Minimum direct gaps for a set of crystals of two elements

The table below lists the minimum direct gaps of 10 crystals of two elements, calculated with PBEsol in GPAW. For the structure relaxation, r2SCAN was used, which is not the method behind the values shown here. The mean atomic mass follows from the formula of each crystal, so it is not a calculated result.

| crystal | structure | mean atomic mass (u) | minimum direct gap (eV) |
|---|---|---|---|
| BeF2 | P3_121 | 15.67 | 8.6 |
| SiO2 | Ama2 | 20.03 | 6.6 |
| AlN | rock salt | 20.49 | 5.8 |
| SrC2 | I4/mmm | 37.21 | 2.4 |
| ZrO2 | Pbca | 41.07 | 3.5 |
| Zr3N4 | I-43d | 47.10 | 0.6 |
| ZnS | zinc blende | 48.72 | 2.0 |
| WO3 | Cmcm | 57.96 | 1.4 |
| CdSe | zinc blende | 95.69 | 0.5 |
| InBr | Cmcm | 97.36 | 1.2 |

In most cases, the crystals whose minimum direct gap is larger are those whose mean atomic mass is lower. Not every pair fits. Take WO3 (minimum direct gap 1.4 eV, mean atomic mass 57.96 u) and Zr3N4 (minimum direct gap 0.6 eV, mean atomic mass 47.10 u): WO3 has the larger minimum direct gap, yet its mean atomic mass is higher. The largest minimum direct gap in the table belongs to BeF2 and the smallest minimum direct gap to CdSe.